Calculated maximum shift of a host atom, outward shift of the neighbours, defect formation energy and density of states near the Fermi level of point defects in crystals that contain germanium

This table holds calculated maximum shift of a host atom, outward shift of the neighbours, defect formation energy and density of states near the Fermi level for 8 point defects in crystals that contain germanium. The calculations were done in VASP 6.6.1 at the r2SCAN level.

\begin{tabular}{lrrrrrr}
\hline
crystal & crystal structure & defect & max. shift of a host atom (Å) & mean outward shift of neighbours (Å) & defect formation energy (eV) & DOS within 0.4 eV of the Fermi level (states/eV per atom) \\
\hline
SiGe2C & P-4m2 & C-on-Si antisite, cell of 32 atoms & 0.26 & -0.260 & 0.468 & 0.047 \\
Ge5Sn & P3m1 & Sn-on-Ge antisite (site 2 of 5), cell of 24 atoms & 0.13 & 0.112 & -0.115 & 0.051 \\
W2Si3Ge & P2/m & Ge-on-Si antisite (next to 1 Ge, 4 Si and 5 W), cell of 24 atoms & 0.03 & 0.023 & 0.762 & 0.129 \\
Si4Ge2SnC3 & P3m1 & Si-on-C antisite (next to 3 Si and 1 Sn), cell of 30 atoms & 0.29 & 0.261 & -1.004 & 0.135 \\
Si7Ge3Sn2 & P3m1 & Ge vacancy (site 1 of 3), cell of 35 atoms & 0.60 & -0.261 & 3.425 & 0.148 \\
ScAuGe & P6\_3mc & Sc vacancy, cell of 35 atoms & 0.16 & -0.050 & 2.558 & 0.223 \\
HfTi3Ge4 & Pmmm & Hf-on-Ti antisite (next to 8 Ge and 4 Ti), cell of 32 atoms & 0.08 & 0.047 & 0.054 & 0.469 \\
Zr4Co7Ge6 & Im-3m & Co vacancy (6-fold site), cell of 33 atoms & 0.02 & 0.015 & 1.883 & 0.505 \\
\hline
\end{tabular}

In most cases, the crystals with a higher defect formation energy are those with a smaller outward shift of the neighbours. One exception is the Co vacancy in Zr4Co7Ge6. Its defect formation energy is higher than that of the C-on-Si antisite in SiGe2C (1.883 eV against 0.468 eV), and still its outward shift of the neighbours, at 0.015 Å, is larger than that of the C-on-Si antisite in SiGe2C, at −0.260 Å. Of the crystals in the table, the Si-on-C antisite in Si4Ge2SnC3 has the largest outward shift of the neighbours (0.261 Å) and the Ge vacancy in Si7Ge3Sn2 the smallest (−0.261 Å).

Defect energies are given for neutral defects, where atoms are taken from or given to the pure elements.